For 9 crystals that contain niobium, the table gives the elastic constant C11, formation energy and density as obtained from PET-OMAD-S calculations carried out with UPET 0.3.1.

<table>
<tr><th>crystal</th><th>structure</th><th>C11 (GPa)</th><th>formation energy (eV/atom)</th><th>density (g/cm³)</th></tr>
<tr><td>NbAu7</td><td>Im-3m</td><td>164</td><td>0.135</td><td>17.862</td></tr>
<tr><td>NbRe2</td><td>CdI2 type</td><td>430</td><td>-0.031</td><td>16.673</td></tr>
<tr><td>Hf3NbN4</td><td>R-3m</td><td>445</td><td>-1.748</td><td>12.739</td></tr>
<tr><td>Hf2NbCN2</td><td>I4mm</td><td>466</td><td>-1.440</td><td>11.941</td></tr>
<tr><td>NbRhPb</td><td>half-Heusler</td><td>206</td><td>-0.159</td><td>11.161</td></tr>
<tr><td>TaNbSiC</td><td>R3m</td><td>245</td><td>-0.508</td><td>9.431</td></tr>
<tr><td>Zr2TiNb3</td><td>P-6m2</td><td>166</td><td>0.169</td><td>7.524</td></tr>
<tr><td>NbVC</td><td>P3m1</td><td>382</td><td>-0.491</td><td>7.061</td></tr>
<tr><td>ZrNb3Al2C2</td><td>P3m1</td><td>266</td><td>-0.613</td><td>6.236</td></tr>
</table>

Of the crystals listed, Hf2NbCN2 has the highest elastic constant C11, 466 GPa, and NbAu7 the lowest, 164 GPa. As a rule, though not always, a crystal with a higher elastic constant C11 has a lower formation energy. The trend does not hold for NbRe2 and TaNbSiC. With 430 GPa, NbRe2 has the higher elastic constant C11 (against 245 GPa for TaNbSiC), but its formation energy is higher: -0.031 eV/atom against -0.508 eV/atom.